The table below gives the calculated density, mean nearest-neighbour distance and maximum zone-centre phonon frequency without LO shift of 13 crystals of space group P4/mmm, obtained with PET-OMat-S in UPET. The mean atomic mass is not a calculated result but follows from the formula.

```
crystal    density (g/cm³)  mean nearest-neighbour distance (Å)  mean atomic mass (u)  max. phonon at Γ, no LO shift (cm⁻¹)
TiAlN2                 4.7                               2.0768                    26                                   583
Mg6Zn2AlN              2.4                               2.4533                    32                                   668
ScVCd2O6               5.6                               2.0623                    42                                   777
Ba2VPO6                5.9                               2.0412                    45                                   891
TiTaAl6                5.1                               2.7215                    49                                   351
Sr2ZnOsO6              6.7                               2.1094                    53                                   686
AlCu3                  7.3                               2.5988                    54                                   280
Al3Pt                  7.4                               2.7344                    69                                   290
TaCo6W                12.6                               2.5322                    90                                   255
NiRu7                 11.5                               2.6039                    96                                   236
Au4BN2Cl              11.0                               2.0283                   108                                  1412
CaSn2Pb                7.1                               3.3773                   121                                   162
NaBiTe2                6.3                               3.1221                   122                                   174
```

Of these crystals, Au4BN2Cl has the highest maximum zone-centre phonon frequency without LO shift, at 1412 cm⁻¹, whilst CaSn2Pb has the lowest maximum zone-centre phonon frequency without LO shift, at 162 cm⁻¹. In most cases a crystal with a larger mean nearest-neighbour distance has a lower maximum zone-centre phonon frequency without LO shift. One exception is TiTaAl6, whose mean nearest-neighbour distance of 2.7215 Å is larger than the 2.5322 Å of TaCo6W, whilst its maximum zone-centre phonon frequency without LO shift, 351 cm⁻¹, is higher than 255 cm⁻¹. ScVCd2O6 and Au4BN2Cl have nearly the same mean nearest-neighbour distance (2.0623 Å and 2.0283 Å) but clearly different maximum zone-centre phonon frequencies without LO shift (777 cm⁻¹ and 1412 cm⁻¹). Averaged over the 3 crystals that contain nitrogen, the maximum zone-centre phonon frequency without LO shift is 888 cm⁻¹. For the others it is 410 cm⁻¹.